The table lists the volume per atom, density and effective hole mass of 15 crystals that contain aluminium, calculated with r2SCAN in the unnamed plane-wave code. The mean atomic mass column is derived from the formula, not from the calculations.

<table>
<tr><th>crystal</th><th>volume per atom (Å³)</th><th>mean atomic mass (u)</th><th>density (g/cm³)</th><th>hole mass (mₑ)</th></tr>
<tr><td>AlPO4 (I-4)</td><td>15.366</td><td>20.3</td><td>2.20</td><td>4.39</td></tr>
<tr><td>NaAlO2 (P4_12_12)</td><td>12.435</td><td>20.5</td><td>2.74</td><td>2.46</td></tr>
<tr><td>Sc6Al3GaN10 (Amm2)</td><td>10.400</td><td>28.0</td><td>4.47</td><td>0.35</td></tr>
<tr><td>YAl4GaN6 (C2)</td><td>9.597</td><td>29.2</td><td>5.06</td><td>0.58</td></tr>
<tr><td>AlGa3O6 (Cm)</td><td>10.263</td><td>33.2</td><td>5.37</td><td>3.41</td></tr>
<tr><td>ScAlGa6O12 (P1)</td><td>10.656</td><td>34.1</td><td>5.32</td><td>4.64</td></tr>
<tr><td>Sc3Al3Ga2In3BN12 (P3)</td><td>12.269</td><td>36.6</td><td>4.95</td><td>0.80</td></tr>
<tr><td>LuScAl2O6 (I-42m)</td><td>9.565</td><td>37.0</td><td>6.42</td><td>1.19</td></tr>
<tr><td>InAlN2 (Cm)</td><td>12.817</td><td>42.5</td><td>5.50</td><td>0.46</td></tr>
<tr><td>BeAl2SiAs4 (I-42m)</td><td>20.935</td><td>48.8</td><td>3.87</td><td>0.27</td></tr>
<tr><td>AlGaIn2S6 (R3)</td><td>19.923</td><td>51.9</td><td>4.32</td><td>0.69</td></tr>
<tr><td>Al6SbAs5 (P3m1)</td><td>23.913</td><td>54.9</td><td>3.81</td><td>0.30</td></tr>
<tr><td>AlGaSbP (P3m1)</td><td>24.454</td><td>62.4</td><td>4.23</td><td>0.19</td></tr>
<tr><td>AlGaIn4As4P2 (P1)</td><td>25.536</td><td>76.5</td><td>4.97</td><td>0.14</td></tr>
<tr><td>Al3GaInSb5 (R3m)</td><td>30.442</td><td>87.4</td><td>4.77</td><td>0.15</td></tr>
</table>

The effective hole mass ranges from 0.14 mₑ for AlGaIn4As4P2 to 4.64 mₑ for ScAlGa6O12. Crystals with a higher mean atomic mass generally have a smaller effective hole mass, though not without exception. Compare LuScAl2O6 and Sc6Al3GaN10: the mean atomic mass is higher for LuScAl2O6 (37.0 u as opposed to 28.0 u), yet the effective hole mass of LuScAl2O6 is larger, at 1.19 mₑ against 0.35 mₑ. AlPO4 and NaAlO2 have almost the same mean atomic mass (20.3 u and 20.5 u) but clearly different values of effective hole mass (4.39 mₑ and 2.46 mₑ).